Calculated values of band gap and mean nearest-neighbour distance for 18 films that contain arsenic follow. All runs used PBE in GPAW 26.7.0.

```
crystal	crystal structure	film	band gap (eV)	mean nearest-neighbour distance (Å)
AlBAs2(11-20)	–	9 Å, As at the surface	0.4	2.167
In5AsP4(100)	Imm2	8.5 Å	1.1	2.561
NbAsP(100)	C2/m	12.1 Å	0.0	2.573
Ga2BiAs(11-20)	P3m1	6.5 Å	0.3	2.559
WAs(10-10)	wurtzite	10.5 Å	0.0	2.536
CoCuAs4(110)	P-1	5.8 Å	0.0	2.317
Al3As2N(110)	–	12 Å, N at the surface	0.0	2.208
Al2Ga3As5(100)	Imm2	4.1 Å	1.8	2.429
Ga2InAs3(100)	I-4m2	4.2 Å	1.2	2.478
BeGeAsP(11-20)	R3m	7.6 Å	0.4	2.234
YMnAs2(100)	P4/nmm	3.9 Å	0.0	2.523
GaAlAs2(11-20)	R3m	4.1 Å	1.8	2.426
Mg2AsI(11-20)	R3m	8.8 Å	1.3	2.609
AlGa2As3(010)	Imm2	12.2 Å	1.0	2.478
GaInAs2(100)	C2	8.4 Å	1.0	2.529
CaV2As2(11-20)	P-3m1	7.9 Å	0.0	2.500
AlInAsP(11-20)	R3m	4.1 Å	1.9	2.410
Ga3AlAs4(11-20)	P3m1	6.1 Å	0.9	2.470
```

The mean nearest-neighbour distance ranges from 2.167 Å for AlBAs2(11-20) to 2.609 Å for Mg2AsI(11-20). There is no evident relation between band gap and mean nearest-neighbour distance in these data.